The following table covers 9 films that contain nitrogen and gives their ionisation energy, band gap and electron affinity as calculated with optB88-vdW in SIESTA. The structures are relaxed with PBE first and then used as they are.

| crystal | crystal structure | film | ionisation energy (eV) | band gap (eV) | electron affinity (eV) |
|---|---|---|---|---|---|
| MgSiN2(010) | Pna2_1 | 6.5 Å | 5.50 | 2.71 | 2.8 |
| InN(10-10) | wurtzite | 9.3 Å | 5.28 | 0.43 | 4.9 |
| Y2ScInN4(010) | Cm | 8.4 Å | 3.34 | 0.84 | 2.5 |
| ScAlGaN3(010) | Imm2 | 4.4 Å | 4.57 | 1.92 | 2.6 |
| MgHfN2(110) | I-42d | 5.1 Å | 3.81 | 1.26 | 2.5 |
| Sc3InN4(010) | C2/m | 8.1 Å | 3.74 | 0.40 | 3.3 |
| GaN(10-10) | wurtzite | 11.2 Å | 5.82 | 1.45 | 4.4 |
| Ca3BN3(110) | P4/mmm | 10.1 Å | 2.66 | 0.90 | 1.8 |
| Si2CN4(100) | Aea2 | 13.8 Å | 6.75 | 3.69 | 3.1 |

Crystals with a higher ionisation energy mostly have a larger band gap as well. InN(10-10) and MgHfN2(110) go the other way. InN(10-10) has the higher ionisation energy, 5.28 eV against 3.81 eV, and still its band gap is smaller, 0.43 eV against 1.26 eV. For the 3 crystals that contain indium, the band gap averages 0.56 eV. The rest average 1.99 eV. The band gap ranges from 0.40 eV for Sc3InN4(010) up to 3.69 eV for Si2CN4(100).